## Debye temperature and longitudinal speed of sound across a set of crystals of space group R3m

The table below lists the Debye temperature and longitudinal speed of sound of 20 crystals of space group R3m, all calculated with PET-OMat-S in UPET 0.3.1.

| crystal | elastic Debye temperature (K) | longitudinal speed of sound (km/s) |
|---|---|---|
| GePbTeS | 172 | 2.825 |
| GeTe | 197 | 3.071 |
| Li4NiHg2Sn | 210 | 3.143 |
| InBSb2 | 184 | 3.358 |
| AlIn3BiAs3 | 195 | 3.535 |
| MgTe | 178 | 3.584 |
| Al2In5Sb2P5 | 275 | 4.527 |
| Mg5Se4S | 258 | 4.742 |
| Al3GaSb3P | 300 | 4.804 |
| Ga5As4P | 331 | 4.882 |
| AlNiCu3 | 381 | 5.282 |
| HfVSiC | 357 | 5.333 |
| Nb3Co7W3 | 418 | 5.527 |
| MgBe3HgS5 | 388 | 5.564 |
| Al2CoNi | 452 | 6.055 |
| HfTiN2 | 448 | 6.148 |
| Si5Ge3Sn3C5 | 466 | 6.198 |
| Zr2Hf2CN3 | 542 | 6.497 |
| ZrTiVC2 | 494 | 6.721 |
| Ta4Nb3C7 | 570 | 6.813 |

- No crystal in the table exceeds Ta4Nb3C7 in Debye temperature (570 K), and none falls below GePbTeS (172 K).
- Crystals with a higher Debye temperature mostly have a higher longitudinal speed of sound as well, although this is a tendency rather than a strict rule.
- GeTe and MgTe go against this. The Debye temperature is higher for GeTe (197 K) than for MgTe (178 K), whereas the longitudinal speed of sound of GeTe, 3.071 km/s, is lower than that of MgTe, 3.584 km/s.
- Averaged over the 5 crystals that contain carbon, the Debye temperature is 486 K. For the remaining crystals the average is 292 K.